### Computed surface energy and density of states near the Fermi level of selected films with (110) faces

Listed here are the surface energy and density of states near the Fermi level of 9 films with (110) faces, as obtained from PBEsol calculations run in FLEUR.

| crystal | crystal structure | film | surface energy (J/m²) | DOS within 0.2 eV of the Fermi level (states/eV per atom) |
|---|---|---|---|---|
| NaBi(110) | P4/mmm | 12.0 Å | 0.36 | 0.55 |
| PbBi(110) | P4/mmm | 9.8 Å | 0.42 | 0.61 |
| MgAu(110) | CsCl type | 9.2 Å | 0.97 | 0.33 |
| Sc2ZnPb(110) | P4/mmm | 9.8 Å | 1.04 | 1.10 |
| ZnCu(110) | CsCl type | 8.2 Å | 1.37 | 0.30 |
| ScAl(110) | CsCl type | 16.6 Å | 1.47 | 0.56 |
| BeAlB(110) | half-Heusler | 8.7 Å | 1.97 | 0.11 |
| Ti(110) | fcc | 5.7 Å | 2.10 | 1.79 |
| Mo(110) | bcc | 4.4 Å | 3.04 | 1.04 |

The density of states near the Fermi level ranges from 0.11 states/eV per atom for BeAlB(110) to 1.79 states/eV per atom for Ti(110). Knowing the surface energy of a crystal in this table tells little about its density of states near the Fermi level.